The following table covers 13 crystals that contain niobium. It shows their calculated mean nearest-neighbour distance and density, obtained with PBEsol in VASP. Keep in mind that the mean atomic mass is fixed by the formula. It is not an outcome of the calculations.

```
crystal      structure  mean atomic mass (u)  mean nearest-neighbour distance (Å)  density (g/cm³)
NbInS4            R-3m                 55.99                                 2.55              4.7
SrLi2Nb2O7        Cmcm                 33.28                                 2.00              4.7
NbAgS3             R3c                 59.39                                 2.36              5.0
Li2Nb2Te3O3         R3                 63.05                                 2.25              5.8
Sr3Nb2SnO9       P-3m1                 47.42                                 2.18              6.0
TiNb3O8          P-43m                 37.88                                 1.96              6.2
TaNbO4         P-42_1m                 56.31                                 2.01              8.0
Nb4CN3            Imm2                 53.21                                 2.22              8.2
YNbMo4           F-43m                 94.27                                 2.82              8.7
Nb15In           Pm-3m                 94.28                                 2.81              8.9
TiTaNb2C2         P3m1                 73.11                                 2.16              9.0
ErNbMo4          F-43m                107.33                                 2.81             10.1
NbRu           WC type                 96.99                                 2.74             10.5
```

The mean atomic mass and the density tend to move together. A crystal with a higher mean atomic mass usually has a higher density as well. Li2Nb2Te3O3 and Nb4CN3 go against this tendency. Li2Nb2Te3O3 has the higher mean atomic mass of the two (63.05 u and 53.21 u), but its density of 5.8 g/cm³ is lower than that of Nb4CN3, which is 8.2 g/cm³.

Although Li2Nb2Te3O3 has the heavier atoms, it is the less dense crystal. This follows from the volume per atom, which is 18.182 Å³ for Li2Nb2Te3O3 but only 10.771 Å³ for Nb4CN3. Dividing mass by volume, the extra room gives Li2Nb2Te3O3 the lower density. The same kind of exception appears for NbInS4 and TiNb3O8. Although NbInS4 has the higher mean atomic mass of the two (55.99 u against 37.88 u), its density of 4.7 g/cm³ is lower than that of TiNb3O8, which is 6.2 g/cm³. At first sight it is odd that NbInS4 is less dense than TiNb3O8, since its atoms are heavier. The volume per atom explains it. It is 19.782 Å³ for NbInS4 and 10.179 Å³ for TiNb3O8. Because density is mass over volume, this difference outweighs the larger mass. It helps to look at a subset. Among the crystals, 5 contain oxygen. Their mean density is 6.1 g/cm³, against 8.1 g/cm³ for the remaining ones. Compare NbInS4 with TaNbO4. With a mean atomic mass of 55.99 u and 56.31 u, the two are close. With a density of 4.7 g/cm³ and 8.0 g/cm³, they are not.

Not every crystal in this list is known to be makeable. Calculations like these do not settle that question, and some of the crystals exist only on paper.